**Point defects in crystals that contain palladium: distance to the site's neighbours and density of states near the Fermi level**

The table below collects the distance to the site's neighbours and density of states near the Fermi level of 11 point defects in crystals that contain palladium, all of them calculated with PBEsol in VASP 6.6.1.

| crystal | crystal structure | defect | mean distance to neighbours (Å) | DOS within 0.4 eV of the Fermi level (states/eV per atom) |
|---|---|---|---|---|
| Ta2PdSe6 | – | 5.56% Cl, sheet | 2.636 | 0.20 |
| PdPt2IrSi4 | Pm | Al-doped, cell of 32 atoms | 2.615 | 0.21 |
| PdPt3Si2Ge2 | Pm | 12.5% Ga | 2.642 | 0.25 |
| SrPd3O4 | Pm-3n | P-doped, cell of 32 atoms | 2.155 | 0.28 |
| LiAl2Pd | Heusler | Mn-doped, cell of 32 atoms | 2.544 | 0.28 |
| CoPdO2 | R-3m | 14.3% Cu | 1.916 | 0.34 |
| Li2ZnPd4Sn | R-3m | Ag-doped, cell of 32 atoms | 2.714 | 0.36 |
| PdTeSe | P3m1 | 11.1% P | 2.448 | 0.43 |
| PdPtTe4 | P-3m1 | S-doped, cell of 24 atoms | 2.480 | 0.43 |
| SrPd2Ge2 | I4/mmm | Pt-doped, cell of 25 atoms | 2.503 | 0.54 |
| CuPd | CsCl type | Sn-doped, cell of 32 atoms | 2.626 | 0.65 |

Among these crystals the distance to the site's neighbours is largest for Ag-doped Li2ZnPd4Sn, at 2.714 Å, and smallest for CoPdO2 with 14.3% Cu, at 1.916 Å. As far as this set of crystals is concerned, the density of states near the Fermi level gives no clear indication of the distance to the site's neighbours.